### Overview of crystals that contain arsenic with calculated volume per atom, minimum optical phonon frequency and density

The table lists the volume per atom, minimum optical phonon frequency and density of 9 crystals that contain arsenic, calculated with PW91 in GPAW.

```
crystal  structure  volume per atom (Å³)  min. optical phonon at Γ (cm⁻¹)  density (g/cm³)
BAs       wurtzite                  13.9                           133.61            5.112
AlBAs2         R3m                  18.7                            90.26            4.170
Ga2AsP         R3m                  22.5                            68.20            4.522
Ga3As2P       Imm2                  23.0                            75.72            4.701
GaAs      wurtzite                  23.9                            55.11            5.024
GaInAsP       Pmm2                  25.0                            65.29            4.816
GaInAsP       P3m1                  25.1                            53.86            4.803
GaInAs2      P-4m2                  26.5                            56.81            5.230
In2AsP       P-4m2                  27.8                            54.27            5.007
```

In2AsP has the largest volume per atom in the table, at 27.8 Å³, and BAs the smallest, at 13.9 Å³. The table shows a tendency for the minimum optical phonon frequency to decrease as the volume per atom increases.

The tendency does not hold between Ga3As2P and Ga2AsP: the volume per atom is 23.0 Å³ for Ga3As2P and 22.5 Å³ for Ga2AsP, but the minimum optical phonon frequency is 75.72 cm⁻¹ for Ga3As2P and 68.20 cm⁻¹ for Ga2AsP, so Ga3As2P has the higher minimum optical phonon frequency. The 4 crystals that contain indium have a mean volume per atom of 26.1 Å³, the others a mean of 20.4 Å³.